**Computed gap between filled and empty levels and maximum atomic spin moment of selected point defects in crystals that contain antimony**

The following table summarises gap between filled and empty levels and maximum atomic spin moment for 11 point defects in crystals that contain antimony. The values were computed in VASP 6.6.1 at the HSE06 level. All calculations were performed on structures relaxed with PBE.

```
crystal       crystal structure                                                     defect  gap between filled and empty levels (eV)  max. spin moment of an atom (μB)
Al5Sb2As2P                   Cm                                  S-doped, cell of 30 atoms                                      0.00                             0.039
AlSb                zinc blende                               Sb vacancy, cell of 31 atoms                                      0.00                             0.046
Al3Ga3SbAs5                P3m1                 As vacancy (site 2 of 5), cell of 35 atoms                                      0.02                             0.074
Sb4Te3Se3                     –                                            8.33% Bi, sheet                                      0.25                             0.107
Sb2Te3                        –                 Te-on-Sb antisite, sheet, cell of 35 atoms                                      0.00                             0.111
GeSb2Te2Se2                   –  Ge-on-Sb antisite (next to 6 Te), sheet, cell of 28 atoms                                      0.00                             0.140
K2BiSbO6                     R3                                 Sn-doped, cell of 40 atoms                                      0.54                             0.151
Li3SbTe4                  P-43m                                  P-doped, cell of 32 atoms                                      1.00                             0.320
Ti2Pb4Sb2O13               Imm2                               Sb vacancy, cell of 41 atoms                                      0.39                             0.616
ZnSb2O4                P4_2/mbc                                 Cu-doped, cell of 28 atoms                                      3.62                             0.747
In5Sb4As                  I-4m2                                                     20% Ti                                      0.10                             0.916
```

If the table is divided, the 3 crystals that contain oxygen give a mean gap between filled and empty levels of 1.52 eV, and the others give 0.17 eV. The maximum atomic spin moment and the gap between filled and empty levels tend to rise together, with a larger maximum atomic spin moment usually accompanied by a larger gap between filled and empty levels.

One departure from this is found for In5Sb4As with 20% Ti compared with Sn-doped K2BiSbO6. The maximum atomic spin moment is larger for In5Sb4As with 20% Ti (0.916 μB against 0.151 μB), but the gap between filled and empty levels is smaller (0.10 eV against 0.54 eV). Another exception is given by the Ge-on-Sb antisite in GeSb2Te2Se2 and the As vacancy in Al3Ga3SbAs5. Although the Ge-on-Sb antisite in GeSb2Te2Se2 has a larger maximum atomic spin moment than the As vacancy in Al3Ga3SbAs5, 0.140 μB versus 0.074 μB, a gap between filled and empty levels of 0.00 eV is computed for it, which is smaller than the 0.02 eV of the As vacancy in Al3Ga3SbAs5.